# Band gap and ionisation energy of single layers

The table below lists the band gap and ionisation energy of 7 single layers, calculated with HSEsol in the unnamed plane-wave code. Each crystal structure was first relaxed with PBE, and the calculations were then performed on the relaxed structures.

```
crystal   band gap (eV)  ionisation energy (eV)
Sc4Te5Se            0.9                   5.749
WMoTe4              1.5                   5.167
WMoSe4              2.0                   5.673
WMoS4               2.2                   6.324
GaHO2               4.2                   6.817
AlHO2               5.0                   6.836
BN                  5.8                   6.684
```

At the top of the range for band gap is BN, with 5.8 eV. At the bottom is Sc4Te5Se, with 0.9 eV. As the ionisation energy becomes higher, the band gap mostly becomes larger too, with some exceptions. The trend does not hold everywhere. Compare Sc4Te5Se and WMoTe4, with an ionisation energy of 5.749 eV and 5.167 eV respectively. Although Sc4Te5Se has the higher ionisation energy, its band gap of 0.9 eV is smaller than the 1.5 eV found for WMoTe4. Averaged over the 3 crystals that contain molybdenum, the band gap is 1.9 eV. The remaining crystals average 4.0 eV.